# Electronic permittivity and effective electron mass of crystals that contain caesium

The following table gives the electronic permittivity and effective electron mass for 16 crystals that contain caesium. The values are results of r2SCAN calculations run in the unnamed plane-wave code.

| crystal | electronic relative permittivity | electron mass (mₑ) |
|---|---|---|
| CsMgBr3 (P6_3/mmc) | 2.9 | 0.320 |
| CsBr (CsCl type) | 2.9 | 0.321 |
| Cs2BrCl (P4/mmm) | 2.8 | 0.340 |
| CsCdBr3 (P6_3/mmc) | 3.2 | 0.356 |
| Cs3Bi2Br9 (P-3m1) | 3.7 | 0.419 |
| Cs3RbH4 (Pm-3m) | 2.8 | 0.500 |
| CsAsH2O4 (P2_1/m) | 2.5 | 0.505 |
| Cs4Ca4SbAs2P (I4mm) | 5.4 | 0.548 |
| Cs2AsPH4O8 (Pm) | 2.4 | 0.559 |
| CsCl (CsCl type) | 2.7 | 0.565 |
| CsRbSnCl6 (F-43m) | 2.7 | 0.569 |
| Cs2Sn2Br5Cl (Pmc2_1) | 3.7 | 0.652 |
| Cs2SnF6 (Fm-3m) | 2.0 | 0.687 |
| Cs3RbPb4Br12 (Pm) | 3.6 | 0.692 |
| Cs4Au6S5 (P31m) | 4.1 | 0.700 |
| CsCaBr3 (P6_3/mmc) | 2.8 | 0.705 |

For the crystals considered here, the effective electron mass and the electronic permittivity vary largely independently of each other. The effective electron mass ranges from 0.320 mₑ for CsMgBr3 to 0.705 mₑ for CsCaBr3.